For 7 films with (001) faces, the minimum direct gap, electron affinity and ionisation energy were computed with HSE06 using Quantum ESPRESSO 7.5, and the results are collected in the following table. The geometries were taken from an earlier relaxation with PBEsol.

```
crystal,crystal structure,film,minimum direct gap (eV),electron affinity (eV),ionisation energy (eV)
Si(001),diamond,"6.8 Å, H-capped",2.4,3.364,5.771
Cu2S(001),–,"8 Å, Cu at the surface",2.5,3.098,5.239
CaS(001),rock salt,11.3 Å,3.5,1.955,5.463
SrH2(001),–,"14 Å, H at the surface",3.8,0.965,4.808
CsBr(001),rock salt,14.4 Å,5.3,1.082,6.400
RbBr(001),rock salt,6.8 Å,5.3,1.261,6.603
RbCl(001),rock salt,9.8 Å,6.0,0.967,6.926
```

When the crystals are compared in pairs, the one with the larger minimum direct gap usually has the smaller electron affinity. Compare CsBr(001) and SrH2(001): the minimum direct gap is larger for CsBr(001) (5.3 eV against 3.8 eV), whereas the electron affinity of CsBr(001) is larger (1.082 eV against 0.965 eV). This does not follow the tendency. Of the crystals listed, Si(001) has the largest electron affinity, 3.364 eV, and SrH2(001) has the smallest electron affinity, 0.965 eV.